Surface energy and mean nearest-neighbour distance of films that contain cobalt

The table below gives surface energy and mean nearest-neighbour distance for 7 films that contain cobalt. All values were obtained from CHGNet 0.3.0 calculations carried out in the chgnet package.

<table>
<tr><th>crystal</th><th>crystal structure</th><th>film</th><th>surface energy (J/m²)</th><th>mean nearest-neighbour distance (Å)</th></tr>
<tr><td>LiCoO2(11-20)</td><td>R-3m</td><td>5.7 Å</td><td>0.794</td><td>1.903</td></tr>
<tr><td>Li2TiCoO4(010)</td><td>C2/m</td><td>7.4 Å</td><td>0.819</td><td>1.934</td></tr>
<tr><td>Al2Co(11-20)</td><td>CdI2 type</td><td>6.9 Å</td><td>1.279</td><td>2.347</td></tr>
<tr><td>Co3Ir(0001)</td><td>P6_3/mmc</td><td>8.2 Å</td><td>1.387</td><td>2.472</td></tr>
<tr><td>FeCo3(110)</td><td>P4/mmm</td><td>7.1 Å</td><td>1.530</td><td>2.416</td></tr>
<tr><td>CoNi(001)</td><td>Fd-3m</td><td>3.5 Å</td><td>1.923</td><td>2.408</td></tr>
<tr><td>Co3Ir2(001)</td><td>Immm</td><td>6.5 Å</td><td>2.202</td><td>2.427</td></tr>
</table>

- The surface energy ranges from 0.794 J/m² for LiCoO2(11-20) to 2.202 J/m² for Co3Ir2(001).
- A larger mean nearest-neighbour distance is mostly accompanied by a higher surface energy in this set, though not in every case.
- Compared with CoNi(001), Co3Ir(0001) has a larger mean nearest-neighbour distance (2.472 Å versus 2.408 Å) but a surface energy that is lower (1.387 J/m² versus 1.923 J/m²), contrary to the general tendency.
- With almost equal mean nearest-neighbour distances (2.416 Å for FeCo3(110), 2.427 Å for Co3Ir2(001)), the two crystals still differ distinctly in surface energy: 1.530 J/m² against 2.202 J/m².